# Table of mean nearest-neighbour distance and density for crystals of space group R-3m

Listed here are 8 crystals of space group R-3m with their mean nearest-neighbour distance and density, as calculated with PET-OMAD-S in UPET. Unlike the other columns, the mean atomic mass comes from the formula and not from any calculation.

```
crystal      mean nearest-neighbour distance (Å)  density (g/cm³)  mean atomic mass (u)
Si3Ge                                       2.47              2.9                  39.2
TiNb4C2N3                                   2.17              7.7                  48.6
ZnCd4O5                                     2.29              8.1                  59.5
Cs4GeSnCl12                                 2.66              3.5                  63.8
Mo2N                                        2.13              9.8                  68.6
CsGa7                                       2.70              5.7                  77.6
In4Te3                                      3.05              6.8                 120.3
Tl2BrCl                                     3.20              6.5                 131.0
```

A higher mean atomic mass mostly goes with a larger mean nearest-neighbour distance in this table. The tendency does not hold for Mo2N and Si3Ge: with 68.6 u the mean atomic mass of Mo2N is higher than the 39.2 u of Si3Ge, while the mean nearest-neighbour distance of Mo2N, 2.13 Å, is smaller than that of Si3Ge, 2.47 Å. The mean nearest-neighbour distance ranges from 2.13 Å for Mo2N to 3.20 Å for Tl2BrCl.